### Calculated effective hole mass and band gap of crystals of three elements

The table below gives the effective hole mass and band gap of 8 crystals of three elements, calculated with PBEsol in GPAW. The structures were not relaxed in these calculations but had been relaxed with PBE before.

```
crystal,hole mass (mₑ),band gap (eV)
HfTi3O8 (Cmmm),2.7,1.9
CaPb2Cl6 (I4/mmm),2.3,2.2
Ba2CaCl6 (I4/mmm),2.0,4.5
GeSnO3 (C2/c),1.2,1.3
LiSbS3 (R3c),0.8,0.5
SrSnSe2 (Fd-3m),0.7,1.4
YIn4N5 (I4/m),0.6,0.4
HfTiS4 (Pc),0.4,0.5
```

The largest effective hole mass belongs to HfTi3O8 (2.7 mₑ), and the smallest effective hole mass to HfTiS4 (0.4 mₑ). Crystals with a larger band gap tend, on the whole, to have a larger effective hole mass as well. For Ba2CaCl6 and HfTi3O8 the tendency is reversed. The band gap is 4.5 eV for Ba2CaCl6 and 1.9 eV for HfTi3O8, while the effective hole mass is 2.0 mₑ and 2.7 mₑ, so that the effective hole mass of Ba2CaCl6 is smaller despite its larger band gap.